Maximum gap near the Fermi level and maximum atomic spin moment of point defects in crystals that contain selenium

The maximum gap near the Fermi level and maximum atomic spin moment shown for these 6 point defects in crystals that contain selenium come from LDA calculations run in GPAW. The geometries used here had been relaxed with rev-vdW-DF2.

```
crystal	crystal structure	defect	max. gap near the Fermi level (eV)	max. spin moment of an atom (μB)
WMoTe2Se2	P3m1	Mo-on-Te antisite (next to 3 Mo), cell of 24 atoms	0.28	1.126
MoTeSe	P-6m2	Mo-on-Se antisite, cell of 24 atoms	0.27	1.254
W2SeS3	P3m1	W-on-S antisite (site 1 of 3), cell of 24 atoms	0.22	1.103
Mo2TeSe3	P3m1	Mo-on-Se antisite (site 1 of 3), cell of 24 atoms	0.23	1.325
SnSeS	P3m1	11.1% As	0.25	0.119
W3Se2S4	Cm	W-on-Se antisite (site 2 of 2), cell of 27 atoms	0.40	1.147
```

Across these crystals, the maximum atomic spin moment gives no clear guide to the maximum gap near the Fermi level. The W-on-Se antisite in W3Se2S4 has the largest maximum gap near the Fermi level in the table (0.40 eV). The smallest belongs to the W-on-S antisite in W2SeS3 (0.22 eV).